## Formation energy and effective hole mass of crystals of space group P-43m

I ran PBE calculations in GPAW for 13 crystals of space group P-43m. The table gives the resulting formation energy and effective hole mass for each of them.

| crystal | formation energy (eV/atom) | hole mass (mₑ) |
|---|---|---|
| AlIn3P4 | -0.34 | 0.208 |
| Mg4TeSe3 | -1.15 | 0.483 |
| Li4InAg3S4 | -0.61 | 1.214 |
| Na3SrYSe4 | -1.27 | 1.246 |
| MgCd3S4 | -0.85 | 0.414 |
| Si5Sn3 | 0.14 | 0.130 |
| Al4AsP3 | -0.59 | 0.313 |
| Ga3BP4 | -0.27 | 0.301 |
| Be4TeSe3 | -0.66 | 0.334 |
| GaB3P4 | -0.19 | 0.249 |
| NaLi4Ag3S4 | -0.79 | 0.476 |
| NbAg3S4 | -0.51 | 0.782 |
| La3ScCo4Te4 | -0.69 | 1.659 |

The highest formation energy in the table belongs to Si5Sn3 (0.14 eV/atom), the lowest to Na3SrYSe4 (-1.27 eV/atom). As a rule, where the effective hole mass is larger, the formation energy is lower. There are exceptions, such as Li4InAg3S4 and MgCd3S4: Li4InAg3S4 has the larger effective hole mass (1.214 mₑ against 0.414 mₑ), yet its formation energy is higher (-0.61 eV/atom against -0.85 eV/atom). The same happens with NbAg3S4 and Be4TeSe3. Although the effective hole mass of NbAg3S4 is larger than that of Be4TeSe3 (0.782 mₑ and 0.334 mₑ), the formation energy of NbAg3S4 is higher: -0.51 eV/atom compared with -0.66 eV/atom. I split the table into the 3 crystals that contain selenium and the remaining ones. Their mean formation energies are -1.03 eV/atom and -0.47 eV/atom.